## Computed effective hole mass and ionisation energy for single layers

We calculated the effective hole mass and ionisation energy of 18 single layers. The calculations used rev-vdW-DF2 and were run in VASP.

```
crystal	hole mass (mₑ)	ionisation energy (eV)
NiH2O2	1.12	2.564
CdPb3O4	0.66	4.209
FeTe2C2N2	1.71	4.622
SnPbO2	5.88	4.846
BAs	0.16	5.058
SnBiSbTe4	0.18	5.171
WMoTe2S2	0.58	5.271
GeBi2Te4	0.59	5.367
MoSe2	0.65	5.540
HfSe2	0.17	5.687
W2SeS3	0.44	5.722
Hf3Se5S	0.19	5.794
Zr2Se3S	0.19	5.845
TlF	1.05	5.932
BN	0.65	5.973
SiP	0.44	6.001
Hf2SnS6	0.41	6.702
BiBr3	2.44	7.335
```

Across these crystals, the effective hole mass says little about the ionisation energy.